Below we give the net spin moments per atom for 9 crystals of space group I4/mmm, as calculated with WC in FLEUR MaX-R8.1. We relax all crystal structures with PBE before these calculations. Unlike the other columns, the mean atomic mass is not a calculated result. It follows from the formula alone.

| crystal | net moment per atom (μB) | mean atomic mass (u) |
|---|---|---|
| Tb2BiO2 | 2.4 | 111.8 |
| Ga2Fe9Ge | 1.5 | 59.6 |
| Fe2Ni3 | 1.4 | 57.6 |
| CoNi2Pd | 0.9 | 70.7 |
| Sr2MnO4 | 0.4 | 42.0 |
| Ce2TeO2 | 0.4 | 88.0 |
| TiAl2Co | 0.3 | 40.2 |
| Sr2CrO4 | 0.3 | 41.6 |
| Mn | 0.0 | 54.9 |

The mean atomic mass and the net spin moment per atom follow a common trend: where the mean atomic mass is higher, the net spin moment per atom is usually larger too. Compared with Fe2Ni3, Ce2TeO2 has a higher mean atomic mass (88.0 u against 57.6 u), yet a smaller net spin moment per atom (0.4 μB against 1.4 μB), contrary to the trend. The largest net spin moment per atom belongs to Tb2BiO2 (2.4 μB) and the smallest net spin moment per atom to Mn (0.0 μB).